The table lists 12 crystals that contain niobium together with their densities of states near the Fermi level, calculated with PBE in SIESTA 5.4.2. The structures used here are those obtained earlier by relaxation with LDA. Unlike the other columns, the mean atomic mass is obtained from the formula and not from calculation.

```
crystal	structure	mean atomic mass (u)	DOS within 0.2 eV of the Fermi level (states/eV per atom)
ZrNb3Si4	Pmm2	60.29	0.5
TaNbC2	R-3m	74.47	0.3
NbVCo6	P4/mmm	62.18	0.9
NbMo	I4_1/amd	94.43	0.6
TiTaNbMo3	Cmm2	101.60	0.9
Sr2ZrNbO6	P4/mmm	45.54	0.2
NbRe5	Cmmm	170.66	0.9
Ta5Nb	Cmmm	166.28	1.3
Zr2Nb3N5	P-6m2	53.12	0.4
NbNiSi	half-Heusler	59.89	0.9
CaTaNb2O6	Amm2	50.28	0.3
NbMnGe	P-62m	73.49	0.7
```

Of all crystals listed, Ta5Nb has the highest density of states near the Fermi level (1.3 states/eV per atom) and Sr2ZrNbO6 the lowest (0.2 states/eV per atom). A higher density of states near the Fermi level goes, as a rule, with a higher mean atomic mass. An exception is NbNiSi compared with TaNbC2. Although NbNiSi has the higher density of states near the Fermi level, 0.9 states/eV per atom against 0.3 states/eV per atom, its mean atomic mass of 59.89 u is lower than the 74.47 u of TaNbC2. The tendency is also violated by NbVCo6 relative to NbMo. With 0.9 states/eV per atom, the density of states near the Fermi level of NbVCo6 is higher than the 0.6 states/eV per atom of NbMo, whereas the mean atomic mass of NbVCo6 is lower, at 62.18 u against 94.43 u. A mean density of states near the Fermi level of 0.4 states/eV per atom is found for the 3 crystals that contain zirconium, and one of 0.8 states/eV per atom for the rest.